The following table contains calculated values: the ionisation energy, electron affinity and band gap of 9 films with (100) faces, obtained with WC in SIESTA. All structures were first relaxed with r2SCAN, and the calculations were then performed on them.

```
crystal,crystal structure,film,ionisation energy (eV),electron affinity (eV),band gap (eV)
In3As2P(100),Imm2,4.3 Å,5.202,3.46,1.7
Mg4ZnO5(100),C2/m,17.2 Å,4.077,3.76,0.3
GaIn4As5(100),I-4,19.0 Å,4.490,3.78,0.7
Cd6TeS5(100),C2,6.3 Å,5.456,3.79,1.7
MgCd2S3(100),Pmn2_1,8.2 Å,6.191,3.89,2.3
AlIn2SbAs2(100),Imm2,6.4 Å,4.832,4.52,0.3
Ga5As3P2(100),Imm2,5.9 Å,5.117,4.79,0.3
Sr2GaSbO6(100),I4/m,11.0 Å,5.838,4.91,0.9
CsAuBr3(100),I4/mmm,11.5 Å,6.190,5.39,0.8
```

As the band gap increases, the ionisation energy mostly increases too. An exception is In3As2P(100). Its band gap of 1.7 eV exceeds the 0.8 eV of CsAuBr3(100), but its ionisation energy, 5.202 eV, is lower than that of CsAuBr3(100), 6.190 eV. For the 4 crystals that contain arsenic, the ionisation energy averages 4.910 eV, against 5.550 eV for the other crystals.